For 13 crystals that contain germanium, the maximum zone-centre phonon frequency without LO shift and volume per atom were calculated with rigid-ion Morse, using LAMMPS 22 Jul 2025. The results are collected in the table that follows. Unlike the other columns, the mean atomic mass was not calculated but derived from each formula.

```
crystal     structure  max. phonon at Γ, no LO shift (cm⁻¹)  volume per atom (Å³)  mean atomic mass (u)
Al2GeO5          Pnma                                   988                10.632                  25.8
TiSi2GeO8        Immm                                   988                 9.117                  25.4
TiSi2GeO8          Pm                                   979                 9.115                  25.4
MgSi2GeO7          C2                                   975                10.472                  24.1
GeO2           rutile                                   974                 9.404                  34.9
SiGeSn2O8        Cmmm                                   932                10.356                  38.8
Zr2GeO6        I4/mmm                                   906                10.423                  39.0
Ca2Ge3O8         C2/m                                   877                11.832                  32.8
Li2CoGeO4        P2/m                                   803                 8.950                  26.2
SrCaGe2O6      P4/mmm                                   789                10.869                  36.9
Ba2SiGeO6       Fm-3m                                   782                11.666                  47.1
Zr2GeO6         P-3m1                                   756                10.382                  39.0
BaSr2Ge3O9     P4/mmm                                   728                11.485                  45.0
```

Broadly speaking, mean atomic mass and maximum zone-centre phonon frequency without LO shift move in opposite directions in this table. The tendency does not hold everywhere. For SiGeSn2O8, the mean atomic mass is 38.8 u, above the 26.2 u of Li2CoGeO4, but the maximum zone-centre phonon frequency without LO shift of SiGeSn2O8, 932 cm⁻¹, is higher than that of Li2CoGeO4, 803 cm⁻¹. One more counterexample is found in Al2GeO5 and MgSi2GeO7. Even though Al2GeO5 has the higher mean atomic mass of the two (25.8 u versus 24.1 u), the maximum zone-centre phonon frequency without LO shift of Al2GeO5 is higher, at 988 cm⁻¹ compared with 975 cm⁻¹.